**Maximum shift of a host atom, defect formation energy and density of states near the Fermi level for a set of tin vacancies**

This file holds maximum shift of a host atom, defect formation energy and density of states near the Fermi level for 8 tin vacancies. The values come from LDA calculations run in CP2K.

```
crystal  crystal structure                                       defect  max. shift of a host atom (Å)  defect formation energy (eV)  DOS within 0.4 eV of the Fermi level (states/eV per atom)
SnGeSiC               P3m1                 Sn vacancy, cell of 35 atoms                           0.43                          3.52                                                      0.197
Ge2Sn                P-3m1                 Sn vacancy, cell of 23 atoms                           0.47                          2.72                                                      0.265
GeSn                  P3m1   Sn vacancy (site 1 of 3), cell of 23 atoms                           0.52                          2.65                                                      0.215
CdSn5O6               Pmm2   Sn vacancy (site 3 of 3), cell of 23 atoms                           0.37                          2.61                                                      0.159
SiGeSn                P3m1  Sn vacancy (next to 4 Ge), cell of 23 atoms                           0.65                          2.44                                                      0.324
Si3Sn                P-6m2                 Sn vacancy, cell of 31 atoms                           2.69                          2.18                                                      0.167
Ag4SnBi              F-43m                 Sn vacancy, cell of 23 atoms                           0.55                          0.66                                                      0.344
SnO                 P4/nmm                 Sn vacancy, cell of 31 atoms                           0.21                         −0.81                                                      0.111
```

Knowing the density of states near the Fermi level of a crystal here does not help predict its defect formation energy. 4 crystals in the table contain germanium. Their mean defect formation energy is 2.83 eV, against 1.16 eV for the rest.